## Table of formation energy, mean nearest-neighbour distance and density for crystals that contain niobium

This table records the formation energy, mean nearest-neighbour distance and density calculated for 17 crystals that contain niobium. SevenNet 0.13.0 was used with SevenNet-l3i5 throughout.

| crystal | structure | formation energy (eV/atom) | mean nearest-neighbour distance (Å) | density (g/cm³) |
|---|---|---|---|---|
| Li4Ta3NbGe4O20 | Pm | -2.29 | 1.82 | 5.22 |
| Nb2O5 | Pmmn | -2.53 | 1.88 | 4.29 |
| MgNb2O5 | Cmcm | -2.44 | 1.96 | 4.74 |
| NbO2 | P4_2/mnm | -2.40 | 2.03 | 5.65 |
| HfTi3NbN5 | R3m | -1.59 | 2.16 | 7.80 |
| KLaNb2O6 | I-42m | -2.65 | 2.17 | 5.69 |
| Sr3Hf2NbO9 | P4/mmm | -3.15 | 2.23 | 6.75 |
| TaNbC2 | Pmmn | -0.58 | 2.23 | 10.89 |
| TaNbN2 | P-6m2 | -1.15 | 2.24 | 11.38 |
| TaNbC2 | R-3m | -0.58 | 2.24 | 10.90 |
| TiTa2NbCo8 | P3m1 | -0.27 | 2.49 | 10.72 |
| ZrNbP | Pnma | -0.86 | 2.61 | 6.72 |
| Nb3Pt | Pm-3n | -0.39 | 2.68 | 11.15 |
| Nb3Al | Pm-3n | -0.20 | 2.68 | 7.17 |
| NbWMo | Fmm2 | -0.09 | 2.74 | 12.32 |
| NbMo3 | Fm-3m | -0.07 | 2.78 | 9.57 |
| TiNbAl2 | Amm2 | -0.38 | 2.83 | 4.88 |

The calculated mean nearest-neighbour distance was largest for TiNbAl2 (2.83 Å) and smallest for Li4Ta3NbGe4O20 (1.82 Å). Where the mean nearest-neighbour distance was larger, the formation energy was usually higher too. The tendency did not hold for Sr3Hf2NbO9 and Li4Ta3NbGe4O20. Sr3Hf2NbO9 had a mean nearest-neighbour distance of 2.23 Å and a formation energy of -3.15 eV/atom, while Li4Ta3NbGe4O20 had 1.82 Å and -2.29 eV/atom, so the larger mean nearest-neighbour distance came with the lower formation energy. For Sr3Hf2NbO9 the mean nearest-neighbour distance was 2.23 Å and the formation energy -3.15 eV/atom. For TaNbN2 the mean nearest-neighbour distance was almost the same, 2.24 Å, while the formation energy was clearly different, -1.15 eV/atom.

Calculations of this kind did not show whether all of these crystals can be made, and some of them exist only on paper.